### Summary of lattice parameter b and lattice parameter a in crystals of space group Fmm2 that contain nitrogen

The table lists the lattice parameter b and lattice parameter a of 7 crystals of space group Fmm2 that contain nitrogen, calculated with PBEsol in the unnamed code.

| crystal | b (Å) | a (Å) |
|---|---|---|
| Sc7AlN8 | 8.86 | 7.2885 |
| AlGaIn2As2N2 | 7.87 | 6.7125 |
| Nb4C3N | 6.01 | 5.7018 |
| Nb4CN3 | 5.92 | 5.6941 |
| CrW3C2N2 | 5.67 | 5.5421 |
| Ta2V2C3N | 5.83 | 5.5247 |
| Ta2V2CN3 | 5.73 | 5.5158 |

On the whole, entries whose lattice parameter b is larger also show a larger lattice parameter a. Despite a lattice parameter b of 5.83 Å, larger than the 5.67 Å of CrW3C2N2, Ta2V2C3N has a lattice parameter a of 5.5247 Å, which is smaller than the 5.5421 Å of CrW3C2N2.